Using PBE as implemented in Quantum ESPRESSO, we computed the band gap and formation energy of 8 crystals of space group Pnma that contain oxygen. The table below summarizes these values. No calculation is needed for the mean atomic mass, which follows from the formula of each crystal.

| crystal | band gap (eV) | mean atomic mass (u) | formation energy (eV/atom) |
|---|---|---|---|
| Al2SiO5 | 4.96 | 20.3 | −2.91 |
| PbZrO3 | 2.72 | 69.3 | −2.48 |
| Li3AsO4 | 4.25 | 20.0 | −1.89 |
| CdAl2O4 | 2.38 | 32.9 | −2.31 |
| Li3NO4 | 5.42 | 12.4 | −1.24 |
| LiNbO3 | 2.24 | 29.6 | −2.50 |
| Li3PO4 | 5.86 | 14.5 | −2.41 |
| VO2 | 0.00 | 27.6 | −2.39 |

- The band gap ranges from 0.00 eV for VO2 up to 5.86 eV for Li3PO4.
- In general, the mean atomic mass is lower where the band gap is larger, although the trend is not strict.
- The trend does not hold for PbZrO3 and VO2. Although the band gap of PbZrO3, 2.72 eV, is larger than that of VO2, 0.00 eV, its mean atomic mass is higher, at 69.3 u against 27.6 u.
- Going down the group in the series Li3NO4 5.42 eV, Li3PO4 5.86 eV, Li3AsO4 4.25 eV, the band gap rises at some steps and falls at others.
- The mean band gap is 4.44 eV among the 4 crystals that contain lithium and 2.52 eV among the rest.